## Crystals of space group P4/mmm: shear modulus, elastic constant C11, density of states near the Fermi level and elastic constant C13

The data set contains 12 crystals of space group P4/mmm. For each, the shear modulus, elastic constant C11, density of states near the Fermi level and elastic constant C13 were calculated with r2SCAN, using the unnamed plane-wave code.

| crystal | shear modulus (GPa) | C11 (GPa) | DOS within 0.2 eV of the Fermi level (states/eV per atom) | C13 (GPa) |
|---|---|---|---|---|
| HfTaNb2C4 | 215.2 | 652.44 | 0.30 | 128 |
| NiW | 106.5 | 525.10 | 0.86 | 215 |
| MgZr2BrN3 | 70.6 | 353.37 | 0.16 | 51 |
| Ba2TiRuO6 | 108.9 | 320.81 | 0.14 | 122 |
| AgPt | 44.5 | 302.56 | 0.54 | 140 |
| Ta3Nb | 58.3 | 276.71 | 1.35 | 159 |
| ZrTaAl2 | 70.4 | 258.46 | 0.52 | 99 |
| ZrAl6W | 100.9 | 227.20 | 0.29 | 55 |
| Ti2TaAl5 | 87.2 | 203.71 | 0.47 | 69 |
| Li5HfAs2N | 50.9 | 131.72 | 0.07 | 18 |
| Li2MgBi | 29.0 | 87.62 | 0.21 | 9 |
| Gd4BiSbN4 | 18.8 | 84.80 | 0.44 | 34 |

Within the table, the density of states near the Fermi level is highest for Ta3Nb, at 1.35 states/eV per atom, and lowest for Li5HfAs2N, at 0.07 states/eV per atom. In general, a higher density of states near the Fermi level is accompanied by a higher elastic constant C13, with some exceptions. One case that departs from this is Gd4BiSbN4, whose density of states near the Fermi level of 0.44 states/eV per atom exceeds the 0.14 states/eV per atom of Ba2TiRuO6, while its elastic constant C13 of 34 GPa is lower than the 122 GPa of Ba2TiRuO6. Averaged over the 4 crystals that contain tantalum, the density of states near the Fermi level is 0.66 states/eV per atom, while the remaining crystals average 0.34 states/eV per atom.